The following data cover 13 films that contain gold. For each crystal they give the work function and surface energy, calculated with PBEsol in Quantum ESPRESSO 7.5.

```
crystal         crystal structure    film  work function (eV)  surface energy (J/m²)
ZnAu(10-10)             NiAs type   6.8 Å                 4.2                  0.747
AuPd3(111)             Cu3Au type  11.3 Å                 5.4                  1.571
Mg2Au3(0001)                P-3m1   5.6 Å                 3.9                  0.753
ScAuSi(11-20)               P-6m2   6.3 Å                 4.4                  1.655
CuAuSn(100)                I4/mmm   8.1 Å                 4.5                  0.960
In2Au(110)           antifluorite   6.9 Å                 4.2                  0.700
TiAu4(001)                   I4/m   4.0 Å                 5.1                  1.626
AuPd(10-10)                  R-3m   4.9 Å                 5.5                  1.582
SrAu2As2(100)              P4/nmm   4.5 Å                 3.9                  0.585
AlAu2Sn(11-20)              P-6m2   8.2 Å                 4.4                  0.893
Mg2CdAu(110)              Heusler   7.1 Å                 4.1                  0.783
AuSn4(001)                   Ccce   9.8 Å                 4.4                  0.592
Au3Pt(010)                   C2/m   4.3 Å                 5.2                  1.570
```

The data show a tendency for the work function and the surface energy to move together. A crystal with a larger work function mostly has a higher surface energy. The trend does not hold for AuSn4(001) relative to Mg2CdAu(110). The work function is larger for AuSn4(001) (4.4 eV) than for Mg2CdAu(110) (4.1 eV). The surface energy of AuSn4(001) (0.592 J/m²) is nonetheless lower than that of Mg2CdAu(110) (0.783 J/m²).